Values of elastic constant C33, linear thermal expansion coefficient at 300 K and c-axis lattice thermal conductivity at 300 K were calculated for 8 crystals of four elements using PBEsol in VASP and are tabulated here.

| crystal | structure | C33 (GPa) | linear thermal expansion at 300 K (×10⁻⁶/K) | c-axis lattice thermal conductivity at 300 K (W/(m K)) |
|---|---|---|---|---|
| Al2GaAs2P | P3m1 | 150 | 4.0 | 21.81 |
| Sc2AlInN4 | R-3m | 423 | 8.8 | 5.99 |
| MgCdSeS | P3m1 | 81 | 3.7 | 8.74 |
| AlBAsN | R3m | 349 | 3.9 | 88.94 |
| ScAlInN3 | P3m1 | 439 | 9.0 | 7.63 |
| AlGa2InAs4 | P-4m2 | 100 | 5.4 | 11.44 |
| MgZn2Se2S | I-4m2 | 85 | 6.0 | 7.82 |
| Al2GaInN4 | P-42m | 244 | 3.5 | 69.37 |

Crystals with a larger linear thermal expansion coefficient at 300 K tend to have a lower c-axis lattice thermal conductivity at 300 K, though not without exception. Al2GaAs2P is an exception to this: its linear thermal expansion coefficient at 300 K is larger than that of MgCdSeS (4.0 ×10⁻⁶/K against 3.7 ×10⁻⁶/K), yet its c-axis lattice thermal conductivity at 300 K is higher (21.81 W/(m K) against 8.74 W/(m K)). Averaged over the 4 crystals that contain indium, the linear thermal expansion coefficient at 300 K is 6.7 ×10⁻⁶/K. For the rest of the table the mean is 4.4 ×10⁻⁶/K.